For 18 crystals of space group P-6m2, the mean nearest-neighbour distance and density were calculated at the WC level using Quantum ESPRESSO. The results are collected in the following table.

| crystal | mean nearest-neighbour distance (Å) | density (g/cm³) |
|---|---|---|
| SiGe | 2.40 | 3.926 |
| Li2VZnO4 | 1.89 | 4.020 |
| MgZnO2 | 2.01 | 4.511 |
| ZrTi5 | 2.84 | 5.165 |
| GeSn | 2.61 | 5.590 |
| ZrTiN2 | 2.18 | 6.534 |
| AlCo2Cu | 2.46 | 7.591 |
| AlCo2Ag | 2.50 | 8.212 |
| TaVCN | 2.06 | 9.275 |
| Co2CuAg | 2.52 | 9.644 |
| Ag3Sn | 2.88 | 9.847 |
| ZrHfN2 | 2.26 | 10.606 |
| TaNbCN | 2.22 | 11.288 |
| WMoC2 | 2.19 | 12.244 |
| RhRu7 | 2.63 | 12.492 |
| PtRu7 | 2.63 | 13.707 |
| TaWC2 | 2.21 | 14.887 |
| TaWCN | 2.19 | 15.293 |

The mean nearest-neighbour distance is largest for Ag3Sn and smallest for Li2VZnO4, at 2.88 Å and 1.89 Å respectively. Within this set, the mean nearest-neighbour distance does not follow the density in any clear way.